The table below lists the density and minimum direct gap of 15 crystals of space group Cmcm, all calculated with PBE in VASP.

| crystal | density (g/cm³) | minimum direct gap (eV) |
|---|---|---|
| Si | 2.1 | 0.6 |
| ZnSeO4 | 4.5 | 2.2 |
| CsInCl2 | 3.5 | 2.0 |
| KAu2Br3 | 4.5 | 2.5 |
| LaY2NbO7 | 5.7 | 3.1 |
| Lu3NbO7 | 8.8 | 2.9 |
| LiZrCuS3 | 3.9 | 0.5 |
| CsCuCl2 | 3.9 | 1.9 |
| Li2AgSb | 4.9 | 0.2 |
| Y2TiO5 | 4.3 | 3.3 |
| MgGe2O5 | 4.7 | 2.4 |
| RbNaSe | 2.9 | 1.2 |
| LiBF4 | 2.3 | 8.5 |
| CsAuSe | 5.7 | 1.8 |
| MgSeO4 | 3.6 | 3.0 |

In this table the density and the minimum direct gap show no clear relation to each other. Of all the crystals in the table, Lu3NbO7 has the highest density, at 8.8 g/cm³, and Si the lowest density, at 2.1 g/cm³.